Calculated band gaps are given for 7 crystals that contain strontium. The calculations were done with LDA in the unnamed code. The crystal structures were relaxed beforehand with PBEsol. This is a different method. The mean atomic mass is not a result of the calculations. It follows from the formula.

```
crystal,mean atomic mass (u),band gap (eV)
Sr2RuPbO6 (P4/mmm),58.0,0.0
Sr2RuSnO6 (P4/mmm),49.1,0.0
SrHfTi2O6 (R32),45.8,0.0
SrSc2HfO6 (R32),45.2,2.8
SrHfAl2O6 (R32),41.6,3.7
Sr3V2O8 (R-3m),37.9,3.6
SrTiO3 (Amm2),36.7,1.8
```

Nearly equal mean atomic mass does not mean equal band gap here. SrHfTi2O6 has 45.8 u and 0.0 eV. SrSc2HfO6 has 45.2 u and 2.8 eV. When the crystals are compared, a higher mean atomic mass is usually matched by a smaller band gap. One exception is SrHfAl2O6 compared with SrTiO3: SrHfAl2O6 has the higher mean atomic mass of the two (41.6 u against 36.7 u), yet its band gap is larger (3.7 eV against 1.8 eV).

Whether each of these crystals can actually be made is not shown by such calculations. Some are known only on paper.